Below are calculated density of states near the Fermi level and Fermi velocity for 16 crystals that contain nitrogen. The method throughout is PBE, and the code is GPAW. The atomic positions and cell shapes used here were obtained earlier with PBEsol. Unlike the other columns, the mean atomic mass is simply worked out from the formula.

| crystal | structure | DOS within 0.2 eV of the Fermi level (states/eV per atom) | mean Fermi velocity (×10⁵ m/s) | mean atomic mass (u) |
|---|---|---|---|---|
| HfTiN2 | R3m | 0.4 | 4.8 | 63.6 |
| ZrWN2 | P-3m1 | 0.3 | 3.9 | 75.8 |
| Sn2NO | R-3m | 0.4 | 6.5 | 66.9 |
| TaNbN2 | P-6m2 | 0.2 | 4.6 | 75.5 |
| TiWN2 | P-6m2 | 0.2 | 2.4 | 64.9 |
| ZrHfN2 | P4/mmm | 0.3 | 10.1 | 74.4 |
| HfMoN2 | P-6m2 | 0.4 | 4.7 | 75.6 |
| ZrNbN2 | P3m1 | 0.7 | 2.9 | 53.0 |
| Ni2NCl | P3m1 | 0.8 | 2.5 | 41.7 |
| TiCrN2 | P4/mmm | 0.3 | 5.4 | 32.0 |
| TiNbCN | P4/mmm | 0.4 | 7.2 | 41.7 |
| TiMoN2 | R3m | 0.5 | 2.4 | 43.0 |
| HfWN2 | P-6m2 | 0.3 | 2.8 | 97.6 |
| TiSnN2 | R-3m | 0.2 | 2.9 | 48.6 |
| TaMoN | P3m1 | 0.6 | 5.6 | 97.0 |
| TiNbN2 | P-6m2 | 0.6 | 2.4 | 42.2 |

We see no clear connection between the mean atomic mass and the Fermi velocity in these crystals.